Table of formation energy, maximum zone-centre phonon frequency without LO shift, density and volume per atom for 10 crystals that contain sulfur. The calculations were done in UPET 0.3.1 with PET-OMat-S+D3(BJ).

| crystal | formation energy (eV/atom) | max. phonon at Γ, no LO shift (cm⁻¹) | density (g/cm³) | volume per atom (Å³) |
|---|---|---|---|---|
| ZrHf2Se2S4 (P3m1) | -1.5777 | 335.8 | 6.0 | 22.49 |
| MnS2 (P-1) | -0.6853 | 478.3 | 4.2 | 15.61 |
| Ti2Sn2SeS7 (P3m1) | -0.9067 | 370.9 | 4.2 | 20.90 |
| Bi2TeS2 (R-3m) | -0.3288 | 221.1 | 7.2 | 28.02 |
| In2SeS (P-6m2) | -0.5407 | 270.8 | 5.1 | 27.86 |
| Sb6Te8S (C2/m) | -0.1451 | 170.2 | 6.4 | 30.83 |
| Lu2ZnS4 (spinel) | -1.8037 | 358.9 | 5.9 | 22.00 |
| Sb4Te3Se2S (Cm) | -0.1964 | 210.7 | 6.2 | 28.55 |
| CsZnPS4 (I-4) | -0.6691 | 490.6 | 2.9 | 29.34 |
| Al4Se3S (Cm) | -0.7115 | 464.0 | 3.3 | 23.69 |

Sb6Te8S comes out with the highest formation energy, -0.1451 eV/atom. The lowest formation energy belongs to Lu2ZnS4, at -1.8037 eV/atom. There is a general tendency for a higher formation energy to come with a larger volume per atom.

Not every pair follows it. For MnS2 the formation energy is -0.6853 eV/atom and for ZrHf2Se2S4 it is -1.5777 eV/atom, but the volume per atom of MnS2 (15.61 Å³) is smaller than that of ZrHf2Se2S4 (22.49 Å³). Mean formation energy: -0.2234 eV/atom for the 3 crystals that contain tellurium, -0.9850 eV/atom for all others.